For 11 elemental crystals, the longitudinal speed of sound, density of states near the Fermi level, mean nearest-neighbour distance and shear modulus were calculated with PW91 using VASP 6.6.1. The results are collected in the following table.

```
crystal,longitudinal speed of sound (km/s),DOS within 0.2 eV of the Fermi level (states/eV per atom),mean nearest-neighbour distance (Å),shear modulus (GPa)
Ge (diamond),4.8,0.0,2.5027,42
Au (fcc),3.0,0.3,2.9453,17
Cu (fcc),4.8,0.3,2.5708,49
W (bcc),5.1,0.5,2.7633,143
Ir (fcc),5.4,1.0,2.7470,215
Ru (fcc),6.8,1.1,2.6981,186
Ba (bcc),2.1,1.3,4.3317,6
Ta (bcc),4.1,1.4,2.8762,62
Rh (fcc),6.1,1.4,2.7128,149
Ni (fcc),6.0,1.7,2.4879,91
Pd (fcc),4.4,2.2,2.7898,42
```

In general, the shear modulus is higher where the longitudinal speed of sound is higher, with some exceptions. One departure from the trend concerns Ge and Ta. With a longitudinal speed of sound of 4.8 km/s, Ge lies above Ta at 4.1 km/s, but its shear modulus, 42 GPa, is lower than that of Ta, 62 GPa. The comparison of Rh with Ir gives a further counterexample. Here Rh has the higher longitudinal speed of sound (6.1 km/s versus 5.4 km/s), and its shear modulus, at 149 GPa, is nevertheless lower than the value of 215 GPa for Ir. The shear modulus ranges from 6 GPa for Ba to 215 GPa for Ir.